## Crystals of space group Pm-3 and their lattice parameter a, Poisson's ratio, transverse speed of sound and longitudinal speed of sound

For 6 crystals of space group Pm-3 we ran PBEsol calculations in Quantum ESPRESSO. The table shows the resulting lattice parameter a, Poisson's ratio, transverse speed of sound and longitudinal speed of sound.

```
crystal  a (Å)  Poisson's ratio  transverse speed of sound (km/s)  longitudinal speed of sound (km/s)
Nb6IrSn   5.18             0.32                             2.858                                 5.5
TaW7      5.06             0.32                             2.583                                 5.0
CuPtMo6   4.91             0.32                             3.104                                 6.0
Nb6SnSb   5.25             0.34                             2.702                                 5.4
PtIrMo6   4.95             0.35                             2.758                                 5.7
AgPtMo6   4.97             0.36                             2.659                                 5.6
```

CuPtMo6 comes out on top in transverse speed of sound, at 3.104 km/s, while TaW7 sits at the bottom with 2.583 km/s. Crystals with a higher transverse speed of sound tend to have a higher longitudinal speed of sound as well, though not in every case. Not every pair follows this. For Nb6IrSn the transverse speed of sound is 2.858 km/s and the longitudinal speed of sound is 5.5 km/s. For PtIrMo6 they are 2.758 km/s and 5.7 km/s. So the higher transverse speed of sound here comes with the lower longitudinal speed of sound.